Computed elastic constant C12 and maximum zone-centre phonon frequency without LO shift for crystals that contain niobium

The table lists the elastic constant C12 and maximum zone-centre phonon frequency without LO shift of 18 crystals that contain niobium, calculated with SevenNet-0 in SevenNet. Unlike the other columns, the mean atomic mass comes directly from the formula, not from the calculations.

| crystal | mean atomic mass (u) | C12 (GPa) | max. phonon at Γ, no LO shift (cm⁻¹) |
|---|---|---|---|
| NbSi6C7 (R3m) | 24.68 | 137 | 837.3 |
| Zr2TiNbO8 (I-4) | 37.60 | 459 | 616.7 |
| ZrNbO4 (P-4m2) | 41.35 | 184 | 534.6 |
| La2NbVO8 (I-4) | 45.80 | 110 | 799.9 |
| Zr3Nb2N5 (R-3m) | 52.95 | 223 | 536.1 |
| ZrHf2NbO8 (R3m) | 55.76 | 154 | 556.3 |
| Nb2CrWN4 (P-3m1) | 59.71 | 310 | 444.0 |
| ScNbInC (P6_3mc) | 66.17 | 95 | 523.1 |
| TiNbCu2 (P4mm) | 66.97 | 171 | 238.2 |
| NbVZn6 (P4/mmm) | 67.02 | 106 | 231.8 |
| Ba2NbBiO6 (P4/mmm) | 67.25 | 66 | 661.0 |
| NbCo6Mo (P-6m2) | 67.81 | 236 | 254.5 |
| Hf2Nb3N5 (I4/mmm) | 70.57 | 256 | 585.9 |
| Nb4Co7Ge6 (Im-3m) | 71.76 | 155 | 266.7 |
| TiNb2Co8W (P3m1) | 74.08 | 179 | 341.4 |
| NbNi (WC type) | 75.80 | 187 | 231.7 |
| Nb2Co3Mo (R-3m) | 76.43 | 180 | 265.9 |
| NbCo4W (F-43m) | 85.41 | 203 | 360.5 |

The maximum zone-centre phonon frequency without LO shift and the elastic constant C12 show no clear relation in this table.